Calculations with VASP at the PBE level supply the lattice parameter a and density of states near the Fermi level of the 12 crystals of space group P4mm that contain rhodium assembled in the table.

```
crystal	a (Å)	DOS within 0.2 eV of the Fermi level (states/eV per atom)
PtRhRu2	2.71	1.141
PtRhIr2	2.74	1.125
TiAlCuRh	2.95	0.780
NbGaRhRu	3.04	0.709
TaAlCoRh	2.86	0.667
NbAlRhRu	3.02	0.665
Ga2Fe3Co3Rh2	2.93	0.526
Al3NiPtRh	2.97	0.382
Al3AgPtRh	3.09	0.369
Al3CuPtRh	3.05	0.368
Al3CuPtRh3	3.01	0.238
Al3PtRhRu	3.05	0.234
```

The data suggest that the lattice parameter a is generally smaller in crystals whose density of states near the Fermi level is higher. A counterexample is provided by NbGaRhRu, whose density of states near the Fermi level is higher than that of Ga2Fe3Co3Rh2 (0.709 states/eV per atom against 0.526 states/eV per atom) while its lattice parameter a is larger (3.04 Å against 2.93 Å). For the 8 crystals that contain aluminium, the mean density of states near the Fermi level comes to 0.463 states/eV per atom, and for the remaining crystals to 0.875 states/eV per atom. The density of states near the Fermi level spans the range from 0.234 states/eV per atom for Al3PtRhRu to 1.141 states/eV per atom for PtRhRu2.